Listed here are 8 zinc-doped crystals that contain oxygen together with their maximum atomic spin moment and distance to the site's neighbours, as calculated in VASP 6.6.1 at the PBEsol level.

```
crystal     crystal structure                      defect  max. spin moment of an atom (μB)  mean distance to neighbours (Å)
Al2GaInO6                  R3  Zn-doped, cell of 40 atoms                               0.1                           2.0833
Ga2O3                    R-3c  Zn-doped, cell of 40 atoms                               0.1                           2.0675
Al3GaO6                    R3  Zn-doped, cell of 40 atoms                               0.1                           2.0620
LiCoO2                   R-3m  Zn-doped, cell of 28 atoms                               0.1                           2.0581
LiAl4Cu3O8                 C2  Zn-doped, cell of 32 atoms                               0.3                           1.9898
MgCr2O4              I4_1/amd  Zn-doped, cell of 28 atoms                               2.7                           1.9544
Fe3O4                   Fd-3m  Zn-doped, cell of 28 atoms                               3.6                           1.9405
NiAs2O4              P4_2/mbc  Zn-doped, cell of 28 atoms                               1.5                           1.8513
```

The distance to the site's neighbours ranges from 1.8513 Å for Zn-doped NiAs2O4 to 2.0833 Å for Zn-doped Al2GaInO6. Crystals with a larger maximum atomic spin moment generally have a smaller distance to the site's neighbours, though not without exception.

Zn-doped MgCr2O4 does not follow this pattern: its maximum atomic spin moment is larger than that of Zn-doped NiAs2O4 (2.7 μB against 1.5 μB), yet its distance to the site's neighbours is larger (1.9544 Å against 1.8513 Å). The 3 crystals that contain gallium have a mean distance to the site's neighbours of 2.0709 Å. For the remainder the mean is 1.9588 Å.